**Mean nearest-neighbour distance, band gap and lattice parameter c of crystals of space group P4/n**

For 8 crystals of space group P4/n, the table gives the mean nearest-neighbour distance, band gap and lattice parameter c as calculated with PBEsol in the unnamed plane-wave code.

| crystal | mean nearest-neighbour distance (Å) | band gap (eV) | c (Å) |
|---|---|---|---|
| Ba5Br8Cl2 | 3.18 | 4.268 | 7.2045 |
| La2ReO5 | 2.09 | 0.799 | 5.9328 |
| Y2ReO5 | 2.03 | 0.815 | 5.5927 |
| Ca5Br8Cl2 | 2.89 | 4.234 | 6.6620 |
| Sr5Br8Cl2 | 3.03 | 4.493 | 6.9303 |
| Pb5Br8Cl2 | 3.03 | 2.479 | 6.9077 |
| WMoO6 | 1.81 | 0.811 | 7.9825 |
| Sc2ReO5 | 1.98 | 0.627 | 5.2737 |

In most cases, a crystal with a larger band gap also has a larger mean nearest-neighbour distance. Y2ReO5 goes against this tendency. Its band gap is larger than that of La2ReO5 (0.815 eV against 0.799 eV), yet its mean nearest-neighbour distance, 2.03 Å, is smaller than the 2.09 Å of La2ReO5. With PBEsol, calculated band gaps usually come out smaller than the measured values.